## A look at band gaps in crystals that contain silicon

Calculations with HSE06+D3(BJ), run in VASP, supplied the band gaps of the 12 crystals that contain silicon collected in the table below. The crystal structures used here had previously been brought to equilibrium with PBEsol. The mean atomic mass listed in the table is not a result of the calculations. It follows directly from the chemical formula.

```
crystal         structure  band gap (eV)  mean atomic mass (u)
Si5C3               P-43m          0.000                 22.06
Li2La2Si2Ge        Cmc2_1          0.000                 60.07
Li2La2Si2Sn        Cmc2_1          0.000                 66.65
Li2La2Si2Pb        Cmc2_1          0.000                 79.30
Mg2Si        antifluorite          0.571                 25.56
SrSiGePbO6           Pmmm          1.834                 49.15
SiC           zinc blende          2.252                 20.05
SiGeO4             Pmn2_1          4.967                 27.45
SiGeO4             P2_1/c          5.065                 27.45
Si3N4               I-43d          5.521                 20.04
SiO2               rutile          7.485                 20.03
SiO2               P3_221          7.691                 20.03
```

Averaged over the 5 crystals that contain oxygen, the band gap comes to 5.408 eV. The remaining crystals average 1.192 eV. As a rule, crystals with a larger band gap here have a lower mean atomic mass, though the pattern is not without exceptions. Not every crystal follows suit. Although SrSiGePbO6 exceeds Si5C3 in band gap, with 1.834 eV against 0.000 eV, its mean atomic mass of 49.15 u is higher than that of Si5C3, which is 22.06 u.